Density and mean nearest-neighbour distance of crystals of space group P3m1

I calculated the density and mean nearest-neighbour distance of 7 crystals of space group P3m1 with WC. The program used was Quantum ESPRESSO. The results are collected in the table. The mean atomic mass depends only on the chemical formula. It is therefore not a calculated property.

```
crystal  mean atomic mass (u)  density (g/cm³)  mean nearest-neighbour distance (Å)
AlInBiP                    95            5.577                                2.512
NiPtRu2                   114           14.274                                2.559
AlInAsP                    62            4.264                                2.435
MgGeN2                     31            4.314                                1.879
LaLuO3                     72            8.533                                2.243
Hg3TeS2                   132            7.766                                2.583
AlInSbP                    74            4.507                                2.490
```

The mean nearest-neighbour distance ranges from 1.879 Å for MgGeN2 to 2.583 Å for Hg3TeS2. Crystals with a higher mean atomic mass tend to have a larger mean nearest-neighbour distance as well. This is a general trend and not a strict rule. Comparing LaLuO3 and AlInAsP shows an exception. The mean atomic mass is higher for LaLuO3 (72 u) than for AlInAsP (62 u). The mean nearest-neighbour distance, however, is smaller for LaLuO3 (2.243 Å) than for AlInAsP (2.435 Å).